The table below holds the distance to the site's neighbours, maximum gap near the Fermi level, change in volume per atom and substitution energy of 7 point defects in crystals that contain aluminium. All values were calculated with PBE in GPAW.

| crystal | crystal structure | defect | mean distance to neighbours (Å) | max. gap near the Fermi level (eV) | change in volume (%) | substitution energy (eV) |
|---|---|---|---|---|---|---|
| Al5GaAs6 | P3m1 | In-doped, cell of 36 atoms | 2.6335 | 1.076 | 1.18 | 0.555 |
| Al3AsP2 | Cm | S-doped, cell of 24 atoms | 2.4484 | 1.357 | −1.55 | 0.036 |
| AlGa2As3 | C222 | Si-doped, cell of 24 atoms | 2.4453 | 0.547 | −0.04 | 1.677 |
| AlP | zinc blende | Ga-doped, cell of 32 atoms | 2.4043 | 1.642 | 0.12 | 0.458 |
| Li2AlInS4 | I-4 | Ga-doped, cell of 32 atoms | 2.3316 | 2.925 | −1.48 | −0.257 |
| ScAlN2 | R-3m | Si-doped, cell of 28 atoms | 2.0053 | 0.807 | −1.25 | 1.886 |
| AlGaH6 | Imma | Sn-doped, cell of 32 atoms | 1.8954 | 0.502 | 7.46 | 2.161 |

In the table, the largest maximum gap near the Fermi level belongs to Ga-doped Li2AlInS4 (2.925 eV) and the smallest maximum gap near the Fermi level to Sn-doped AlGaH6 (0.502 eV). The substitution energy and the maximum gap near the Fermi level tend to move in opposite directions across the table. An exception is Ga-doped AlP: its substitution energy is higher than that of S-doped Al3AsP2 (0.458 eV against 0.036 eV), yet its maximum gap near the Fermi level is larger (1.642 eV against 1.357 eV). The 3 crystals that contain gallium have a mean maximum gap near the Fermi level of 0.708 eV, the others one of 1.683 eV. Defect energies are given for neutral defects, with atoms exchanged with the pure elements.